**Table of band gap and effective electron mass: crystals that contain oxygen**

This table holds calculated band gap and effective electron mass for 6 crystals that contain oxygen. The method is vdW-DF2, and the program is SIESTA 5.4.2. Structures were relaxed beforehand with PBE+D3(BJ). Unlike the other columns, mean atomic mass is taken from the formula rather than calculated.

| crystal | structure | band gap (eV) | electron mass (mₑ) | mean atomic mass (u) |
|---|---|---|---|---|
| AgAsH4O4 | P2/m | 0.970 | 0.690 | 25.08 |
| AgSbH4O4 | P2/m | 0.936 | 0.621 | 29.77 |
| YAgH4O4 | P2/m | 1.712 | 0.434 | 26.48 |
| WMoO4 | P-6m2 | 0.433 | 0.681 | 57.30 |
| Bi4BrCl3O4 | Amm2 | 2.456 | 0.392 | 90.51 |
| LiBiO2 | P4mm | 1.615 | 0.513 | 61.98 |

As band gap rises, effective electron mass mostly falls. Against this tendency, the band gap of AgAsH4O4 exceeds that of AgSbH4O4 (0.970 eV against 0.936 eV), while its effective electron mass is larger: 0.690 mₑ against 0.621 mₑ.